## Change in volume per atom, substitution energy and distance to the site's neighbours in aluminium-doped crystals

Values of change in volume per atom, substitution energy and distance to the site's neighbours are given for 6 aluminium-doped crystals. All were obtained from PBEsol calculations performed with GPAW.

```
crystal  crystal structure                                                             defect  change in volume (%)  substitution energy (eV)  mean distance to neighbours (Å)
SiC                   Imm2  Al-doped, −3% biaxial strain in the (110) plane, cell of 32 atoms                   0.7                      1.96                            1.950
SiGe                    Cm                                         Al-doped, cell of 36 atoms                   0.6                      0.59                            2.442
Ba2Ge                 Pnma                                         Al-doped, cell of 24 atoms                   0.9                      1.62                            3.590
Ga2Pt         antifluorite                                         Al-doped, cell of 24 atoms                  -0.1                     -0.41                            2.551
SnC               wurtzite                                         Al-doped, cell of 36 atoms                  -1.4                     -0.54                            2.056
Si3Sn                  R3m                                         Al-doped, cell of 28 atoms                  -1.5                      0.14                            2.425
```

Al-doped SiC has the highest substitution energy in the table, 1.96 eV. The lowest value, -0.54 eV, belongs to Al-doped SnC. The table shows a tendency for the substitution energy to rise with the change in volume per atom. Contrary to this tendency, the substitution energy of Al-doped Ba2Ge (1.62 eV) is lower than that of Al-doped SiC (1.96 eV), even though the change in volume per atom of Al-doped Ba2Ge (0.9 %) is larger than that of Al-doped SiC (0.7 %).